Calculated gap between filled and empty levels and maximum atomic spin moment for gallium-doped crystals

This table gives calculated values of the gap between filled and empty levels and maximum atomic spin moment for 10 gallium-doped crystals, obtained with PBE in VASP.

| crystal | crystal structure | defect | gap between filled and empty levels (eV) | max. spin moment of an atom (μB) |
|---|---|---|---|---|
| PbSbClO2 | Cmcm | Ga-doped, cell of 30 atoms | 0.62 | 0.378 |
| WMoPb2O8 | I-4 | Ga-doped, cell of 24 atoms | 0.57 | 0.409 |
| LiC | Immm | Ga-doped, cell of 32 atoms | 0.55 | 0.266 |
| HfMnO3 | R3c | Ga-doped, cell of 40 atoms | 0.28 | 4.372 |
| TiSnO4 | I-4m2 | Ga-doped, cell of 30 atoms | 0.06 | 0.243 |
| In4SiGe3O14 | R-3m | Ga-doped, cell of 44 atoms | 0.00 | 0.071 |
| Zn5SeS4 | I-4 | Ga-doped, cell of 30 atoms | 0.00 | 0.253 |
| MgZnSe2 | P-4m2 | Ga-doped, cell of 32 atoms | 0.00 | 0.220 |
| CaSnB2O6 | R-3 | Ga-doped, cell of 40 atoms | 0.00 | 0.073 |
| SiO2 | I-42d | Ga-doped, +1% biaxial strain in the (001) plane, cell of 24 atoms | 0.00 | 0.133 |

Sorted by maximum atomic spin moment, the crystals fall roughly into the same order by gap between filled and empty levels. A larger maximum atomic spin moment usually comes with a larger gap between filled and empty levels. Compare Ga-doped HfMnO3 (maximum atomic spin moment 4.372 μB, gap between filled and empty levels 0.28 eV) with Ga-doped PbSbClO2 (maximum atomic spin moment 0.378 μB, gap between filled and empty levels 0.62 eV). The maximum atomic spin moment is larger for Ga-doped HfMnO3, but the gap between filled and empty levels is smaller, contrary to the tendency.